None of the values below were measured. The work function and maximum atomic spin moment of these 13 films that contain nickel were calculated with r2SCAN in VASP. Structural relaxation was done beforehand, with PBEsol.

```
crystal	crystal structure	film	work function (eV)	max. spin moment of an atom (μB)
Co3Ni2(001)	C2/m	3.9 Å	4.25	1.9
Co4Ni(001)	Immm	18.3 Å	4.41	2.0
CoNiCu(11-20)	P3m1	6.2 Å	4.41	2.1
NiPd(11-20)	WC type	8.0 Å	4.53	1.1
Fe2Ni5(100)	C2/m	10.0 Å	4.65	3.0
FeCo2Ni2Pt(001)	–	10 Å, Fe at the surface	4.65	3.2
CoNi2(0001)	CdI2 type	18.0 Å	4.76	1.9
Fe2CoNi(110)	P4/mmm	4.1 Å	4.82	3.1
NiPt(11-20)	WC type	8.0 Å	4.88	1.1
CoNiCu2(110)	Pmmm	4.1 Å	4.90	2.0
NiPd3(001)	C2/c	6.6 Å	4.99	1.2
CoNiPt(110)	I4mm	7.4 Å	5.02	2.2
FeNi3(100)	Pmmn	6.0 Å	5.05	3.2
```

On average, the maximum atomic spin moment comes to 3.1 μB for the 4 crystals that contain iron, and to 1.7 μB for the rest. As for maximum atomic spin moment and work function, the table gives no sign that one tracks the other.